Results for crystals of space group P2/m that contain nitrogen: lattice parameter a, lattice parameter b and density

Calculations with PBEsol in CP2K have given us the lattice parameter a, lattice parameter b and density of 10 crystals of space group P2/m that contain nitrogen, which are set out in the table below.

```
crystal    a (Å)  b (Å)  density (g/cm³)
LaSc2AlN4  5.724   3.22              5.1
YSc2InN4   5.632   3.28              5.9
ZrHf2TiN4  5.455   3.15             10.4
ZrHf2MoN4  5.448   3.17             11.2
ZrHf2WN4   5.437   3.16             12.9
Sc2AlInN4  5.363   3.17              5.4
HfTiNb2N4  5.338   3.09              9.2
Sc2AlGaN4  5.233   3.08              5.0
ZrTi7N8    5.224   3.01              5.8
Ti7MoN8    5.181   2.99              6.0
```

Of all the entries, LaSc2AlN4 shows the largest lattice parameter a, namely 5.724 Å, and Ti7MoN8 the smallest, namely 5.181 Å. As the lattice parameter a becomes larger, the lattice parameter b generally becomes larger as well, though a few crystals may depart from this pattern. Against this trend, ZrHf2TiN4 combines a larger lattice parameter a than Sc2AlInN4 (5.455 Å versus 5.363 Å) with a lattice parameter b that is smaller (3.15 Å versus 3.17 Å).